The table below lists density of states near the Fermi level, Fermi velocity and degree of spin polarisation near the Fermi level for 9 crystals of space group P4/mmm. All values were calculated with WC in FLEUR. Before these calculations, the structures were relaxed with PBEsol.

```json
[
  {"crystal": "Fe2PdRu", "DOS within 0.2 eV of the Fermi level (states/eV per atom)": 1.567, "mean Fermi velocity (×10⁵ m/s)": 2.02, "degree of spin polarisation (%)": 26.59},
  {"crystal": "CrFe3", "DOS within 0.2 eV of the Fermi level (states/eV per atom)": 1.016, "mean Fermi velocity (×10⁵ m/s)": 2.21, "degree of spin polarisation (%)": 34.84},
  {"crystal": "Co3Cu", "DOS within 0.2 eV of the Fermi level (states/eV per atom)": 1.091, "mean Fermi velocity (×10⁵ m/s)": 2.87, "degree of spin polarisation (%)": 70.39},
  {"crystal": "SrFeO2", "DOS within 0.2 eV of the Fermi level (states/eV per atom)": 0.482, "mean Fermi velocity (×10⁵ m/s)": 3.57, "degree of spin polarisation (%)": 59.14},
  {"crystal": "Al2CoRh", "DOS within 0.2 eV of the Fermi level (states/eV per atom)": 0.354, "mean Fermi velocity (×10⁵ m/s)": 3.58, "degree of spin polarisation (%)": 23.98},
  {"crystal": "LiFePt2", "DOS within 0.2 eV of the Fermi level (states/eV per atom)": 0.751, "mean Fermi velocity (×10⁵ m/s)": 3.62, "degree of spin polarisation (%)": 50.87},
  {"crystal": "Ni2SeO", "DOS within 0.2 eV of the Fermi level (states/eV per atom)": 0.879, "mean Fermi velocity (×10⁵ m/s)": 4.38, "degree of spin polarisation (%)": 10.44},
  {"crystal": "MnAl", "DOS within 0.2 eV of the Fermi level (states/eV per atom)": 0.539, "mean Fermi velocity (×10⁵ m/s)": 4.68, "degree of spin polarisation (%)": 38.71},
  {"crystal": "MnPd", "DOS within 0.2 eV of the Fermi level (states/eV per atom)": 0.438, "mean Fermi velocity (×10⁵ m/s)": 5.69, "degree of spin polarisation (%)": 37.42}
]
```

The degree of spin polarisation near the Fermi level ranges from 10.44 % for Ni2SeO to 70.39 % for Co3Cu. I see no clear relation between degree of spin polarisation near the Fermi level and Fermi velocity in this table.